### Calculated values of distance to the site's neighbours and substitution energy for point defects in crystals that contain silicon

For 9 point defects in crystals that contain silicon, the distance to the site's neighbours and substitution energy were calculated with MACE-MPA-0 using MACE. The results are tabulated below.

```
crystal    crystal structure                                                               defect  mean distance to neighbours (Å)  substitution energy (eV)
Pt2Si                   P31m                                           Au-doped, cell of 27 atoms                             2.87                       0.8
ZrTiSi2               Pmc2_1                                           In-doped, cell of 32 atoms                             2.77                       2.2
CoSi                   P2_13                                           Sn-doped, cell of 32 atoms                             2.64                       2.5
WSi2                  I4/mmm  Mo-doped, −0.5% biaxial strain in the (001) plane, cell of 27 atoms                             2.61                      -0.4
LaCu2Si2              I4/mmm                                           Zn-doped, cell of 25 atoms                             2.50                       0.2
MgSiO3                  Pnma                                           As-doped, cell of 40 atoms                             2.33                      10.8
HfSiGe2O8               Pmmm                                           In-doped, cell of 36 atoms                             2.13                       1.4
MgHfSi2O7                 C2                                           Al-doped, cell of 44 atoms                             1.99                       0.7
Hf3Si3N8                  C2                                           Ge-doped, cell of 28 atoms                             1.96                       1.7
```

Au-doped Pt2Si had the largest distance to the site's neighbours, at 2.87 Å, and Ge-doped Hf3Si3N8 the smallest, at 1.96 Å. In this set, the distance to the site's neighbours did not follow the substitution energy in any clear way. Averaged over the 3 crystals that contain hafnium, the distance to the site's neighbours was 2.03 Å, against 2.62 Å for the rest.